## Calculated mean nearest-neighbour distance and density of states near the Fermi level of crystals that contain ruthenium

Calculations with PBEsol in SIESTA give the mean nearest-neighbour distance and density of states near the Fermi level of the 14 crystals that contain ruthenium listed in the table below. The mean atomic mass in the table is not a result of the calculations. It follows directly from the formula.

```json
[
  {"crystal": "RuS2 (rutile)", "mean nearest-neighbour distance (Å)": 2.310, "DOS within 0.2 eV of the Fermi level (states/eV per atom)": 0.381, "mean atomic mass (u)": 55.06},
  {"crystal": "MnRu (CsCl type)", "mean nearest-neighbour distance (Å)": 2.561, "DOS within 0.2 eV of the Fermi level (states/eV per atom)": 0.627, "mean atomic mass (u)": 78.00},
  {"crystal": "Co2RuMo (P4/mmm)", "mean nearest-neighbour distance (Å)": 2.573, "DOS within 0.2 eV of the Fermi level (states/eV per atom)": 0.879, "mean atomic mass (u)": 78.72},
  {"crystal": "RuSiO4 (Cmmm)", "mean nearest-neighbour distance (Å)": 1.816, "DOS within 0.2 eV of the Fermi level (states/eV per atom)": 0.384, "mean atomic mass (u)": 32.19},
  {"crystal": "RuAsO3 (R3m)", "mean nearest-neighbour distance (Å)": 1.928, "DOS within 0.2 eV of the Fermi level (states/eV per atom)": 0.611, "mean atomic mass (u)": 44.80},
  {"crystal": "ZrRu (CsCl type)", "mean nearest-neighbour distance (Å)": 2.802, "DOS within 0.2 eV of the Fermi level (states/eV per atom)": 0.298, "mean atomic mass (u)": 96.15},
  {"crystal": "RuSn2 (I4/mcm)", "mean nearest-neighbour distance (Å)": 2.792, "DOS within 0.2 eV of the Fermi level (states/eV per atom)": 0.690, "mean atomic mass (u)": 112.83},
  {"crystal": "RuW2MoC4 (Pmm2)", "mean nearest-neighbour distance (Å)": 2.168, "DOS within 0.2 eV of the Fermi level (states/eV per atom)": 0.377, "mean atomic mass (u)": 76.59},
  {"crystal": "V2RuW (Heusler)", "mean nearest-neighbour distance (Å)": 2.612, "DOS within 0.2 eV of the Fermi level (states/eV per atom)": 0.526, "mean atomic mass (u)": 96.70},
  {"crystal": "Ru2W3Mo (Amm2)", "mean nearest-neighbour distance (Å)": 2.695, "DOS within 0.2 eV of the Fermi level (states/eV per atom)": 0.819, "mean atomic mass (u)": 141.60},
  {"crystal": "TiRuS4 (Cmmm)", "mean nearest-neighbour distance (Å)": 2.339, "DOS within 0.2 eV of the Fermi level (states/eV per atom)": 0.625, "mean atomic mass (u)": 46.20},
  {"crystal": "AlNiRu (P3m1)", "mean nearest-neighbour distance (Å)": 2.510, "DOS within 0.2 eV of the Fermi level (states/eV per atom)": 0.941, "mean atomic mass (u)": 62.25},
  {"crystal": "Zr2NiRuSi2 (R-3m)", "mean nearest-neighbour distance (Å)": 2.508, "DOS within 0.2 eV of the Fermi level (states/eV per atom)": 0.384, "mean atomic mass (u)": 66.40},
  {"crystal": "NbRuN2 (P-6m2)", "mean nearest-neighbour distance (Å)": 2.170, "DOS within 0.2 eV of the Fermi level (states/eV per atom)": 0.896, "mean atomic mass (u)": 55.50}
]
```

- On the whole, the mean nearest-neighbour distance is larger where the mean atomic mass is higher. This is a tendency, not a strict law.
- RuW2MoC4 is an exception: its mean atomic mass is higher than that of TiRuS4 (76.59 u against 46.20 u), yet its mean nearest-neighbour distance is smaller, 2.168 Å against 2.339 Å.
- The mean nearest-neighbour distance spans a range from 1.816 Å for RuSiO4 up to 2.802 Å for ZrRu.